This table holds the calculated density, lattice parameter a and band gap of 18 crystals of space group P2_1/c that contain germanium. The calculations were done in VASP at the r2SCAN level.

```
crystal    density (g/cm³)  a (Å)  band gap (eV)
Pd2SiGe              8.410   6.91           0.00
Co2SiGe              7.488   6.18           0.00
Pt2SiGe             12.927   7.33           0.00
NiIrGe2             11.360   6.85           0.00
CoPdGe2              8.959   6.82           0.00
Ni2SiGe              7.189   6.69           0.00
Ti2SiGe              5.314   7.37           0.00
GaIr2Ge             14.549   6.11           0.00
K2GeBr6              3.699   7.33           1.39
GeSnO4               6.618   5.46           1.85
TiGeO4               5.154   5.38           1.95
Ge2O3                5.860   6.87           2.21
Cd2SiGeO6            7.163   5.15           2.61
ZrGeO4               5.725   5.52           3.17
HfGeO4               8.064   5.50           3.31
GeS2O6               3.298   4.91           3.97
GeTe2O6              5.123   5.25           4.43
GeSe2O6              4.257   5.08           4.68
```

On the whole, a larger lattice parameter a tends to come with a smaller band gap. This does not hold for Ge2O3 and GaIr2Ge. The lattice parameter a of Ge2O3 is larger (6.87 Å against 6.11 Å), but its band gap of 2.21 eV is larger than the 0.00 eV of GaIr2Ge. K2GeBr6 and Co2SiGe form a further exception: K2GeBr6 has the larger lattice parameter a of the two (7.33 Å against 6.18 Å), but its band gap is larger than that of Co2SiGe (1.39 eV against 0.00 eV).